Using GPAW 26.7.0 with PBE+D3(BJ), we computed the defect formation energy and maximum shift of a host atom for a set of 10 hydrogen interstitials, listed in the table that follows.

| crystal | crystal structure | defect | defect formation energy (eV) | max. shift of a host atom (Å) |
|---|---|---|---|---|
| TiMoS4 | P-6m2 | H interstitial, cell of 25 atoms | 0.0 | 0.140 |
| ZrTiS4 | P-3m1 | H interstitial, cell of 25 atoms | 0.1 | 0.117 |
| WMoTe2S2 | P-6m2 | H interstitial, −0.75% biaxial strain in the (0001) plane, cell of 25 atoms | 0.2 | 0.036 |
| Hf4TiS10 | C2/m | H interstitial, cell of 31 atoms | 0.3 | 0.153 |
| TiPtSe3S | P3m1 | H interstitial, cell of 25 atoms | 0.5 | 0.154 |
| WMo3TeS7 | P3m1 | H interstitial, cell of 37 atoms | 0.7 | 0.056 |
| GaInSe2 | R3m | H interstitial, cell of 29 atoms | 1.4 | 0.569 |
| Ga3InSe3S | P3m1 | H interstitial, cell of 33 atoms | 1.5 | 0.510 |
| InSe | P-6m2 | H interstitial, −2% biaxial strain in the (0001) plane, cell of 33 atoms | 1.5 | 0.501 |
| Ga4TeSeS2 | P3m1 | H interstitial, cell of 33 atoms | 1.7 | 0.747 |

At the top of the range, the defect formation energy of the H interstitial in Ga4TeSeS2 is highest, at 1.7 eV. At the bottom sits the H interstitial in TiMoS4, with 0.0 eV. Crystals with a larger maximum shift of a host atom mostly have a higher defect formation energy as well, though the trend is not strict.

Not every crystal fits, though. The H interstitial in TiMoS4 has a maximum shift of a host atom of 0.140 Å against 0.036 Å for the H interstitial in WMoTe2S2, but its defect formation energy, at 0.0 eV, is lower than the 0.2 eV of the H interstitial in WMoTe2S2. Averaged over the 3 crystals that contain gallium, the defect formation energy is 1.5 eV. For the others it is 0.5 eV. Defect energies are for neutral defects, with atoms exchanged with the pure elements.